Point defects in crystals that contain aluminium: density of states near the Fermi level, distance to the site's neighbours and change in volume per atom

Below, 12 point defects in crystals that contain aluminium with their density of states near the Fermi level, distance to the site's neighbours and change in volume per atom, each value calculated at the PBEsol level in the unnamed code.

| crystal | crystal structure | defect | DOS within 0.4 eV of the Fermi level (states/eV per atom) | mean distance to neighbours (Å) | change in volume (%) |
|---|---|---|---|---|---|
| Zr2Al4C5 | R-3m | N-doped, cell of 33 atoms | 0.115 | 2.05 | −0.86 |
| Al | fcc | 3.7% Ta | 0.431 | 2.81 | 0.02 |
| TaNb3Al12 | P2/m | Ga-doped, cell of 32 atoms | 0.174 | 2.81 | −0.02 |
| AlInIr6 | P4/mmm | Co-doped, cell of 32 atoms | 0.994 | 2.75 | −0.67 |
| TiAlMo2C2 | P6_3/mmc | 25% V | 0.443 | 2.01 | −1.53 |
| AlNi | CsCl type | Mg-doped, cell of 32 atoms | 0.412 | 2.62 | 2.50 |
| Al3Pt2 | P-3m1 | Zn-doped, cell of 45 atoms | 0.199 | 2.80 | −0.02 |
| AlRu | CsCl type | Co-doped, cell of 32 atoms | 0.762 | 2.55 | −0.76 |
| AlB2 | P6/mmm | Ga-doped, cell of 72 atoms | 0.127 | 1.97 | 2.39 |
| TiAl3 | I4/mmm | Mn-doped, cell of 36 atoms | 0.460 | 2.77 | −1.21 |
| Al2Cu | I4/mcm | 6.25% Na | 0.353 | 3.00 | 2.29 |
| Al3AsN2 | I-4m2 | 20% Se, −0.75% biaxial strain in the (001) plane | 0.115 | 2.40 | 0.06 |

The largest distance to the site's neighbours in the table belongs to Al2Cu with 6.25% Na (3.00 Å), the smallest to Ga-doped AlB2 (1.97 Å). There is no discernible trend of density of states near the Fermi level with distance to the site's neighbours among these entries. With distance to the site's neighbours at 2.75 Å and 2.77 Å, Co-doped AlInIr6 and Mn-doped TiAl3 are almost equal there, yet their density of states near the Fermi level differs: 0.994 states/eV per atom against 0.460 states/eV per atom.